A computational survey of bulk modulus, Poisson's ratio and density in crystals that contain niobium

We report the bulk modulus, Poisson's ratio and density of 10 crystals that contain niobium. All values were obtained from PET-OMat-S+D3(BJ) calculations performed with UPET 0.3.1.

| crystal | bulk modulus (GPa) | Poisson's ratio | density (g/cm³) |
|---|---|---|---|
| NbInC2 (P6_3mc) | 143.2 | 0.3730 | 6.265 |
| Nb3Al3N8 (Pm) | 135.2 | 0.3570 | 4.149 |
| TaNb2Bi3 (Cm) | 125.3 | 0.3556 | 12.229 |
| NbGaC2 (P6_3mc) | 155.2 | 0.3555 | 5.736 |
| NbRuSb (half-Heusler) | 188.4 | 0.3414 | 9.087 |
| BaTa2Nb2O11 (R-3m) | 85.3 | 0.3121 | 5.236 |
| Li3NbO4 (Pnma) | 57.1 | 0.3056 | 3.219 |
| TaNb2P3 (Cm) | 204.2 | 0.2556 | 8.173 |
| NbI2Cl2 (Immm) | 16.6 | 0.2338 | 4.639 |
| TaNb2N3 (Cm) | 342.2 | 0.2299 | 10.450 |

For the crystals listed, the bulk modulus shows no evident dependence on the Poisson's ratio. Among the crystals considered, NbInC2 has the highest Poisson's ratio (0.3730), while TaNb2N3 has the lowest (0.2299). With Poisson's ratio values of 0.2338 and 0.2299, NbI2Cl2 and TaNb2N3 are nearly matched, yet their bulk modulus is 16.6 GPa and 342.2 GPa, respectively.